## Volume per atom and density of states near the Fermi level in crystals that contain nitrogen

For 7 crystals that contain nitrogen, the volume per atom and density of states near the Fermi level given below were calculated with LDA using GPAW.

```
crystal          volume per atom (Å³)  DOS within 0.2 eV of the Fermi level (states/eV per atom)
WN (wurtzite)                  11.293                                                       0.64
CrN (P6_3/mmc)                  7.642                                                       0.65
TiTaCN (Pmm2)                  10.309                                                       0.79
ZrTiN2 (P4/mmm)                10.418                                                       0.39
TiTaN2 (P-6m2)                  9.681                                                       0.43
In4As3N (Pmm2)                 23.537                                                       0.05
Ta2N (I4_1/amd)                12.671                                                       0.39
```

Of the crystals listed, TiTaCN has the highest density of states near the Fermi level (0.79 states/eV per atom) and In4As3N the lowest density of states near the Fermi level (0.05 states/eV per atom). Density of states near the Fermi level and volume per atom tend to move in opposite directions, a higher density of states near the Fermi level mostly going with a smaller volume per atom. Although the density of states near the Fermi level of WN is higher than that of ZrTiN2 (0.64 states/eV per atom against 0.39 states/eV per atom), its volume per atom is larger (11.293 Å³ against 10.418 Å³).

LDA usually gives volumes slightly smaller than measured, and so densities slightly too high.